Here we gather the calculated change in volume per atom, maximum gap near the Fermi level and distance to the site's neighbours of 9 point defects in crystals that contain gallium. Every value was obtained with r2SCAN using the unnamed plane-wave code.

```
crystal	crystal structure	defect	change in volume (%)	max. gap near the Fermi level (eV)	mean distance to neighbours (Å)
Ga2AsP	Pm	Ge-doped, cell of 24 atoms	0.1	1.1	2.4246
Al2Ga4SbAs5	Pm	Te-doped, cell of 48 atoms	0.8	0.7	2.6990
AlGaAg2S4	I-4	Cd-doped, cell of 40 atoms	1.1	2.0	2.5105
AlGaIn2O6	P-6m2	Sn-doped, cell of 30 atoms	1.2	2.3	2.1074
Al2GaIn3Sb6	P-4m2	Sn-doped, cell of 24 atoms	1.3	0.3	2.8827
MgGa2GeN4	I-4	Sc-doped, cell of 40 atoms	1.3	2.5	2.0535
Li2AlGaO4	C222_1	Cd-doped, cell of 32 atoms	5.0	3.8	2.2639
GaInO3	P6_3/mmc	Se-doped, cell of 30 atoms	5.5	1.5	2.4556
GaN	wurtzite	12.5% Cl	10.7	0.9	2.4748
```

Sn-doped Al2GaIn3Sb6 stands out with a distance to the site's neighbours of 2.8827 Å, the largest in the table, while the distance to the site's neighbours of Sc-doped MgGa2GeN4, at 2.0535 Å, is the smallest. If we order the crystals by distance to the site's neighbours, we see that those with a larger distance to the site's neighbours mostly have a smaller maximum gap near the Fermi level, though not in every case. A counterexample is provided by Cd-doped AlGaAg2S4, whose distance to the site's neighbours of 2.5105 Å is larger than the 2.4246 Å of Ge-doped Ga2AsP, while its maximum gap near the Fermi level (2.0 eV) is nevertheless larger than the 1.1 eV of Ge-doped Ga2AsP. Grouping the table in two, the 3 crystals that contain oxygen reach a mean distance to the site's neighbours of 2.2756 Å, and the other crystals one of 2.5075 Å.